# Calculated mean nearest-neighbour distance, density and minimum direct gap for crystals that contain zinc

The table lists the mean nearest-neighbour distance, density and minimum direct gap of 12 crystals that contain zinc, calculated with r2SCAN in VASP.

| crystal | structure | mean nearest-neighbour distance (Å) | density (g/cm³) | minimum direct gap (eV) |
|---|---|---|---|---|
| MgZnSi2O6 | C2/c | 1.695 | 3.70 | 4.9 |
| MgZn3O4 | Pm | 1.968 | 4.99 | 1.6 |
| Zn2CdO3 | Cm | 2.005 | 6.08 | 0.7 |
| K6ZnCdH10 | I-42m | 2.169 | 2.17 | 4.1 |
| Mg2ZnCdO4 | P4/mmm | 2.201 | 5.65 | 3.0 |
| Zn6PbS7 | R3m | 2.365 | 4.61 | 1.3 |
| MgZn3Cl8 | Immm | 2.418 | 3.29 | 3.7 |
| Zn6Te4SeS | P3 | 2.484 | 5.41 | 1.3 |
| ZnHgSe2 | R3m | 2.510 | 6.76 | 0.2 |
| Zn3CdTe2Se2 | Pm | 2.534 | 5.56 | 1.1 |
| Zn2GaCuTe4 | I-42m | 2.604 | 5.75 | 1.1 |
| Zn3Cd2Te4Se | R3m | 2.651 | 5.61 | 1.0 |

MgZnSi2O6 has the largest minimum direct gap in the table (4.9 eV). The smallest minimum direct gap is found for ZnHgSe2 (0.2 eV). With some exceptions, the crystals with larger minimum direct gaps are those with lower densities. The tendency does not hold for Mg2ZnCdO4 and Zn6PbS7. The minimum direct gap of Mg2ZnCdO4, 3.0 eV, is larger than that of Zn6PbS7, 1.3 eV, but its density, 5.65 g/cm³, is higher than the 4.61 g/cm³ of Zn6PbS7. Of the crystals in the table, 4 contain magnesium. Their mean minimum direct gap is 3.3 eV, against 1.4 eV for the remaining crystals.